Table of distance to the site's neighbours and change in volume per atom for point defects in crystals that contain silicon

This table covers 7 point defects in crystals that contain silicon. For each one it gives the distance to the site's neighbours and change in volume per atom. We calculated these with SevenNet-0, using SevenNet 0.13.0.

```
crystal    crystal structure                      defect  mean distance to neighbours (Å)  change in volume (%)
Si5Sn3                   R3m  Al-doped, cell of 32 atoms                             2.54                 −1.09
WMoSi3Ge                  Cm                      25% As                             2.69                  0.07
HfCoNiSi2               C2/m  Ge-doped, cell of 30 atoms                             2.33                  0.77
CoPtSi4               P4/mmm  Cu-doped, cell of 24 atoms                             2.42                  1.36
Si3N4                  I-43d  Al-doped, cell of 28 atoms                             1.87                  1.48
ZnSiO3                  Imm2   P-doped, cell of 50 atoms                             2.23                  2.14
Ni2SiO4               spinel  Cl-doped, cell of 28 atoms                             2.12                  4.93
```

Crystals with a larger change in volume per atom mostly have a smaller distance to the site's neighbours. This is a trend, not a strict rule. The trend does not hold for WMoSi3Ge with 25% As and Al-doped Si5Sn3. WMoSi3Ge with 25% As has a change in volume per atom of 0.07 % and Al-doped Si5Sn3 one of −1.09 %. Still, the distance to the site's neighbours of WMoSi3Ge with 25% As is larger: 2.69 Å against 2.54 Å. The largest distance to the site's neighbours belongs to WMoSi3Ge with 25% As, with 2.69 Å. The smallest distance to the site's neighbours belongs to Al-doped Si3N4, with 1.87 Å.